### Crystals that contain lanthanum: mean nearest-neighbour distance and band gap

This table gives the mean nearest-neighbour distance and band gap of 12 crystals that contain lanthanum. The values come from r2SCAN calculations run in VASP. The mean atomic mass is not a result of the calculations. It follows from the formula.

```
crystal             structure  mean nearest-neighbour distance (Å)  mean atomic mass (u)  band gap (eV)
CsLaS2                   R-3m                                3.083                  84.0          2.836
NaLaPb2O6              P4/mmm                                2.274                  67.2          0.000
LaCuS2                   R-3m                                2.309                  66.6          2.472
La2GePbO6              P4/mmm                                2.161                  65.4          0.000
Ba2LaNbO6              P4/mmm                                2.277                  60.2          0.000
LaYO3                   P-3m1                                2.355                  55.2          4.082
LaSn2O6                 I-42m                                2.088                  52.5          0.000
Ca7La                   P-6m2                                3.891                  52.4          0.000
La3Y3Nb2O14                Pm                                2.106                  49.7          3.396
LaFeO3       cubic perovskite                                2.107                  48.6          0.000
LaAlO3                  P-6m2                                2.087                  42.8          2.022
Li3La                  P4/mmm                                3.203                  39.9          0.000
```

Ca7La has the largest mean nearest-neighbour distance, with 3.891 Å. LaAlO3 has the smallest, with 2.087 Å. No clear link between the mean nearest-neighbour distance and the mean atomic mass appears in these data.